**Crystals that contain nickel: shear modulus and Poisson's ratio**

Table contents: shear modulus and Poisson's ratio of 18 crystals that contain nickel, from PET-OMat-S calculations performed with UPET.

| crystal | structure | shear modulus (GPa) | Poisson's ratio |
|---|---|---|---|
| VNi2Sn | Heusler | 18.5 | 0.442 |
| NiPdGe4 | R-3m | 25.1 | 0.377 |
| Ni2Sb2PCl | P2_1 | 31.6 | 0.325 |
| Ni8Cu2Ag2SnSb3 | I4/mmm | 31.8 | 0.391 |
| Zn2NiCuS8 | P-1 | 33.9 | 0.300 |
| Al2Ni | antifluorite | 37.2 | 0.343 |
| NiRuSi4 | P4/mmm | 45.4 | 0.364 |
| Ni3SeS | P3 | 45.6 | 0.327 |
| MnCoNi2 | F-43m | 46.5 | 0.369 |
| CoNiAs2 | Pmma | 56.0 | 0.326 |
| MnFeCo2Ni2 | P4mm | 70.0 | 0.185 |
| Al3NiCuRh | P4mm | 70.2 | 0.298 |
| Ni7RuSi4 | C2/m | 73.0 | 0.342 |
| MnNi6Sn | Fm-3m | 75.8 | 0.302 |
| Mn5Fe4Co6Ni | Fmmm | 103.5 | 0.197 |
| CoNi2Ru | R-3m | 103.7 | 0.292 |
| Co2NiRhRu | Cm | 104.4 | 0.241 |
| NiB | Cmcm | 105.5 | 0.320 |

The data show a general trend of Poisson's ratio falling with increasing shear modulus. Compared with MnFeCo2Ni2, NiB has a higher shear modulus (105.5 GPa against 70.0 GPa), while its Poisson's ratio is higher (0.320 against 0.185). The tendency is also broken by MnCoNi2 relative to Ni2Sb2PCl: shear modulus of 46.5 GPa against 31.6 GPa, but Poisson's ratio of 0.369 against 0.325, so the Poisson's ratio of MnCoNi2 is higher despite its higher shear modulus. NiB has the highest shear modulus in the table (105.5 GPa), and VNi2Sn has the lowest shear modulus (18.5 GPa).